**Calculated maximum zone-centre phonon frequency without LO shift, mean nearest-neighbour distance and minimum direct gap of crystals that contain bromine**

For 10 crystals that contain bromine, the maximum zone-centre phonon frequency without LO shift, mean nearest-neighbour distance and minimum direct gap were calculated with r2SCAN in VASP. The results follow.

| crystal | max. phonon at Γ, no LO shift (cm⁻¹) | mean nearest-neighbour distance (Å) | minimum direct gap (eV) |
|---|---|---|---|
| PbBrCl (Cmmm) | 220.3 | 2.9395 | 3.26 |
| K2PtI3Br (Amm2) | 200.8 | 2.8073 | 1.37 |
| CaBr2 (rutile) | 208.7 | 2.8997 | 5.01 |
| TlBr (rock salt) | 56.7 | 3.3406 | 2.51 |
| CsBrO3 (R3m) | 796.2 | 1.9816 | 4.48 |
| CsRbBr2 (P-3m1) | 90.2 | 3.5259 | 4.84 |
| K2PtBr4 (P4/mmm) | 226.3 | 2.7255 | 1.72 |
| RbPb2PBr2 (P-6m2) | 219.2 | 3.1648 | 0.56 |
| RbBr (rock salt) | 88.8 | 3.4631 | 4.89 |
| RbBrO3 (R3m) | 792.9 | 1.9497 | 4.27 |

The maximum zone-centre phonon frequency without LO shift and the mean nearest-neighbour distance broadly move in opposite directions across the table. The trend does not hold for PbBrCl against K2PtI3Br. Although PbBrCl has a higher maximum zone-centre phonon frequency without LO shift, 220.3 cm⁻¹ compared with 200.8 cm⁻¹, its mean nearest-neighbour distance of 2.9395 Å is larger than the 2.8073 Å of K2PtI3Br. CsRbBr2 shows the largest mean nearest-neighbour distance of the set, 3.5259 Å, and RbBrO3 the smallest, 1.9497 Å.